This table contains calculated values of density of states near the Fermi level and work function for 7 films with (100) faces. The calculations used PBEsol and were carried out in CP2K. Structures used in these calculations had been relaxed with LDA.

```
crystal          crystal structure                    film  DOS within 0.2 eV of the Fermi level (states/eV per atom)  work function (eV)
Ni4PtSi2Ge(100)                  –  9 Å, Pt at the surface                                                      0.483                5.16
NbAs2(100)                    C2/m                   4.0 Å                                                      0.704                4.98
Ni4PdSi2Ge(100)                  –  9 Å, Pd at the surface                                                      0.491                4.94
Ni2SiGe(100)                     –  9 Å, Ge at the surface                                                      0.354                4.74
Ni4Si2GeSn(100)                  –  9 Å, Sn at the surface                                                      0.345                4.40
TiSi(100)                     Cmmm                   5.4 Å                                                      0.886                4.07
ZrHfC(100)                  Pmn2_1                  10.0 Å                                                      0.681                3.18
```

Work function and density of states near the Fermi level do not follow each other in any evident way here. The largest work function in the table belongs to Ni4PtSi2Ge(100) (5.16 eV), the smallest to ZrHfC(100) (3.18 eV).